Using VASP with r2SCAN-L, we calculated the density, lattice parameter a and formation energy of 11 crystals of space group P3m1 that contain carbon. Here are the numbers. The mean atomic mass column is derived from the formula alone and is not part of the computed results.

| crystal | density (g/cm³) | mean atomic mass (u) | a (Å) | formation energy (eV/atom) |
|---|---|---|---|---|
| VMoSi2C4 | 4.7 | 31 | 3.1030 | 0.0017 |
| HfMoSi2C4 | 6.4 | 47 | 3.2127 | 0.0134 |
| HfTa2SiC4 | 9.4 | 77 | 3.3591 | −0.1272 |
| Zr2HfSiC4 | 6.1 | 55 | 3.5159 | −0.2953 |
| TaWSi2C4 | 8.2 | 59 | 3.1502 | 0.0535 |
| NbWSi2C4 | 6.7 | 48 | 3.1455 | 0.0651 |
| HfTi2SiC4 | 5.6 | 44 | 3.3687 | −0.3118 |
| HfV2SiC4 | 6.1 | 45 | 3.3261 | −0.1188 |
| VWSi2C4 | 6.3 | 42 | 3.1006 | 0.0156 |
| ZrTa2SiC4 | 8.0 | 66 | 3.3606 | −0.1100 |
| WMoSi2C4 | 6.9 | 48 | 3.1008 | 0.1366 |

On the whole, the formation energy goes down as the lattice parameter a goes up: where the lattice parameter a is larger, the formation energy is mostly lower. The trend does not hold for TaWSi2C4 and VMoSi2C4. The lattice parameter a is 3.1502 Å for TaWSi2C4 and 3.1030 Å for VMoSi2C4, while the formation energy is 0.0535 eV/atom for TaWSi2C4, which is higher than the 0.0017 eV/atom of VMoSi2C4. Likewise, NbWSi2C4 has a larger lattice parameter a than VWSi2C4 (3.1455 Å vs. 3.1006 Å) but a formation energy that is higher (0.0651 eV/atom vs. 0.0156 eV/atom). The lattice parameter a barely differs between HfTi2SiC4 (3.3687 Å) and ZrTa2SiC4 (3.3606 Å), yet the formation energy is −0.3118 eV/atom for the first and −0.1100 eV/atom for the second. On average, the lattice parameter a is 3.1243 Å for the 4 crystals that contain tungsten and 3.3209 Å for all others. We can follow one group of the periodic table in the series VWSi2C4 3.1006 Å, NbWSi2C4 3.1455 Å, TaWSi2C4 3.1502 Å. With each step down, the lattice parameter a rises.